Here you find 7 point defects in crystals that contain oxygen with their outward shift of the neighbours, maximum gap near the Fermi level and maximum shift of a host atom, each calculated with PBE in VASP.

```
crystal     crystal structure                                                               defect  mean outward shift of neighbours (Å)  max. gap near the Fermi level (eV)  max. shift of a host atom (Å)
SiGeSn2O8                C2/m                                  Si-on-Sn antisite, cell of 36 atoms                                −0.197                                 1.0                          0.237
HfTi2GeO8                P2/m                                  Ge-on-Ti antisite, cell of 24 atoms                                −0.040                                 1.7                          0.071
MgNiO2                   R-3m                                          O vacancy, cell of 27 atoms                                −0.021                                 0.5                          0.150
HfO2                   Pca2_1                            O vacancy (4-fold site), cell of 23 atoms                                −0.008                                 2.3                          0.073
Sr2MgMoO6                I4/m                                  Sr-on-Mg antisite, cell of 40 atoms                                 0.173                                 2.2                          0.328
Y2O3                    P-3m1  Y vacancy, +1% biaxial strain in the (0001) plane, cell of 29 atoms                                 0.206                                 4.2                          0.330
ZrTi2Pb3O9               Pmm2                                         Ti vacancy, cell of 29 atoms                                 0.336                                 1.4                          1.115
```

Sort the table by outward shift of the neighbours, and the maximum shift of a host atom mostly increases along with it. The tendency breaks for the O vacancy in HfO2 and the Si-on-Sn antisite in SiGeSn2O8. With −0.008 Å against −0.197 Å, the outward shift of the neighbours of the O vacancy in HfO2 is larger, yet its maximum shift of a host atom (0.073 Å) is smaller than that of the Si-on-Sn antisite in SiGeSn2O8 (0.237 Å). The Ti vacancy in ZrTi2Pb3O9 has the largest maximum shift of a host atom in the table, 1.115 Å, and the Ge-on-Ti antisite in HfTi2GeO8 has the smallest, 0.071 Å.